Table of effective hole mass and mean nearest-neighbour distance for crystals that contain nitrogen

For 10 crystals that contain nitrogen, the table gives the effective hole mass and mean nearest-neighbour distance as calculated with PBEsol in GPAW 26.7.0.

| crystal | structure | hole mass (mₑ) | mean nearest-neighbour distance (Å) |
|---|---|---|---|
| AlIn2N3 | R3 | 0.30 | 1.995 |
| Hf2SN2 | P-3m1 | 0.40 | 2.243 |
| Zr2SN2 | P-3m1 | 0.41 | 2.253 |
| BaZrN2 | P4/nmm | 0.44 | 2.222 |
| BN | wurtzite | 0.69 | 1.559 |
| MgGeN2 | R-3m | 0.69 | 2.080 |
| SiGe5N8 | R-3m | 0.76 | 1.913 |
| Al2BN3 | P3m1 | 0.83 | 1.722 |
| Si2GeN4 | P2_1/m | 1.10 | 1.754 |
| K2NaN9 | C2/m | 2.32 | 1.561 |

The largest mean nearest-neighbour distance in the table belongs to Zr2SN2, the smallest mean nearest-neighbour distance to BN. Crystals with a larger mean nearest-neighbour distance tend to have a smaller effective hole mass, though not without exception.

Compare Si2GeN4 and BN: the first has the larger mean nearest-neighbour distance, 1.754 Å against 1.559 Å, but its effective hole mass is larger, 1.10 mₑ against 0.69 mₑ. Similar mean nearest-neighbour distances, 1.559 Å and 1.561 Å, go with clearly different effective hole masses in BN and K2NaN9: 0.69 mₑ and 2.32 mₑ.